# Computed lattice parameter a and lattice parameter b of crystals of space group P-1 that contain indium

Below are 10 crystals of space group P-1 that contain indium with their lattice parameter a and lattice parameter b. All values are calculated: PBEsol, run in VASP 6.6.1.

| crystal | a (Å) | b (Å) |
|---|---|---|
| Sc6Al3GaIn2N12 | 6.1681 | 6.264 |
| ZnAl3In | 5.2275 | 5.597 |
| In8SiGeO16 | 6.4247 | 6.709 |
| La4Sc3InO12 | 5.6561 | 5.816 |
| In2PO5 | 5.2557 | 6.374 |
| Sc3Al2InN6 | 5.3594 | 6.897 |
| RbIn2AgBr8 | 6.8260 | 7.314 |
| In2AuSb2 | 6.4991 | 6.555 |
| V2GaInO8 | 4.6018 | 5.595 |
| La4ScIn3O12 | 5.6853 | 5.902 |

A larger lattice parameter a tends to go with a larger lattice parameter b, though not in every case. Sc6Al3GaIn2N12 and Sc3Al2InN6 go against this. Sc6Al3GaIn2N12 has the larger lattice parameter a (6.1681 Å against 5.3594 Å), yet its lattice parameter b is smaller: 6.264 Å against 6.897 Å. Of all entries, RbIn2AgBr8 has the largest lattice parameter a (6.8260 Å) and V2GaInO8 the smallest (4.6018 Å). Calculations of this kind do not show whether all of these crystals can be made. Some exist only on paper.